# Data set: volume per atom and maximum atomic spin moment of crystals of space group P2/m that contain nickel

We calculate the volume per atom and maximum atomic spin moment of 8 crystals of space group P2/m that contain nickel with PBEsol, running VASP, and collect the results in this table.

| crystal | volume per atom (Å³) | max. spin moment of an atom (μB) |
|---|---|---|
| MnFe3NiPt3 | 13.019 | 3.322 |
| Ni2Pt | 12.110 | 0.745 |
| Fe5Co2NiPt2 | 11.958 | 2.695 |
| Fe2NiIr | 11.799 | 2.561 |
| Fe4Ni5Pt | 11.309 | 2.720 |
| MnNi3F8 | 11.295 | 4.401 |
| MnFe2Ni3 | 10.754 | 2.452 |
| Co5Ni | 10.374 | 1.651 |

The table's largest volume per atom belongs to MnFe3NiPt3 (13.019 Å³), its smallest to Co5Ni (10.374 Å³). The maximum atomic spin moment varies without any clear dependence on the volume per atom. Fe4Ni5Pt and MnNi3F8 have nearly the same volume per atom (11.309 Å³ and 11.295 Å³) but clearly different maximum atomic spin moments (2.720 μB and 4.401 μB).